The table lists the band gap and lattice parameter a of 12 crystals of space group P-3m1 that contain selenium, as calculated with vdW-DF-cx in SIESTA 5.4.2.

| crystal | band gap (eV) | a (Å) |
|---|---|---|
| La2SeO2 | 2.39 | 4.0750 |
| Lu2SeO2 | 2.14 | 3.7411 |
| Al2TeSe | 0.93 | 3.9269 |
| WMoSe4 | 0.88 | 3.3045 |
| SnSeS | 0.61 | 3.8022 |
| MoTeSe | 0.44 | 3.4265 |
| PtSnSe4 | 0.00 | 3.8232 |
| SnTeSe | 0.00 | 4.0064 |
| ReSeS | 0.00 | 3.1818 |
| Bi2Se | 0.00 | 4.2351 |
| NbSeS | 0.00 | 3.3865 |
| Hf2TiSe6 | 0.00 | 3.6771 |

Of all entries, the lattice parameter a is largest for Bi2Se (4.2351 Å) and smallest for ReSeS (3.1818 Å). No systematic connection is found between the lattice parameter a and the band gap of the crystals listed. The mean lattice parameter a amounts to 3.4568 Å among the 3 crystals that contain sulfur and to 3.8018 Å among the rest.